The table lists 20 point defects in crystals that contain tantalum with their maximum gap near the Fermi level and maximum atomic spin moment. All values come from PBEsol calculations run in VASP.

| crystal | crystal structure | defect | max. gap near the Fermi level (eV) | max. spin moment of an atom (μB) |
|---|---|---|---|---|
| LuYTa2O8 | C2 | Ta interstitial, cell of 25 atoms | 2.4 | 0.315 |
| Ta2O5 | Pmmn | 10% N | 0.7 | 0.601 |
| YScTa2O8 | P2 | Sc interstitial, cell of 25 atoms | 3.1 | 0.196 |
| Ta2NbVO10 | Pm | 5% N | 0.8 | 0.487 |
| NaLiTa2O6 | R3 | Ta vacancy (site 1 of 2), cell of 39 atoms | 1.1 | 0.277 |
| KTaO3 | cubic perovskite | Ta vacancy, cell of 34 atoms | 2.7 | 0.400 |
| Ta3Al3N8 | Pm | Al vacancy (site 3 of 3), cell of 41 atoms | 1.0 | 0.474 |
| Ta8Ag2O21 | C2/m | O vacancy (site 6 of 8), cell of 30 atoms | 1.8 | 0.446 |
| Ta3VO10 | Pm | 2.5% N | 0.4 | 0.500 |
| LaYTa2O8 | P2 | Ta interstitial, cell of 25 atoms | 2.3 | 0.359 |
| Ba2LaTaO6 | R-3 | Sn-doped, cell of 40 atoms | 3.6 | 0.092 |
| TaCu2AgSe4 | P-42m | Mo-doped, cell of 32 atoms | 0.9 | 0.636 |
| ScTaO4 | Cmmm | P-doped, −3% biaxial strain in the (100) plane, cell of 24 atoms | 0.9 | 0.301 |
| NaLiTaNbO6 | R3 | Li vacancy, cell of 39 atoms | 4.2 | 0.074 |
| BaLi2Ta2O7 | I4/mmm | Li vacancy, cell of 23 atoms | 2.2 | 0.129 |
| YTaSi2O8 | I-4m2 | Ta-on-Si antisite (site 2 of 2), cell of 36 atoms | 3.3 | 0.238 |
| LiTa2AgO6 | R3 | Ag vacancy, cell of 39 atoms | 2.3 | 0.159 |
| TaCu3S4 | P-43m | Co-doped, cell of 32 atoms | 1.0 | 1.544 |
| KNaTa2O6 | P4/mmm | N-doped, cell of 40 atoms | 1.2 | 0.460 |
| Mg2TaMoO6 | R3 | Mo vacancy, cell of 39 atoms | 1.9 | 1.535 |

The maximum gap near the Fermi level and the maximum atomic spin moment tend to go opposite ways. A larger maximum gap near the Fermi level usually comes with a smaller maximum atomic spin moment. There can be exceptions. Not every pair follows this. For the Mo vacancy in Mg2TaMoO6, the maximum gap near the Fermi level is 1.9 eV, above the 0.9 eV of P-doped ScTaO4. But the maximum atomic spin moment of the Mo vacancy in Mg2TaMoO6 is 1.535 μB, which is larger than the 0.301 μB of P-doped ScTaO4. Take the 17 crystals that contain oxygen as one group. Their maximum atomic spin moment averages 0.386 μB. Everything else averages 0.885 μB. In the table, Co-doped TaCu3S4 has the largest maximum atomic spin moment. That value is 1.544 μB. At the other end sits the Li vacancy in NaLiTaNbO6, with 0.074 μB.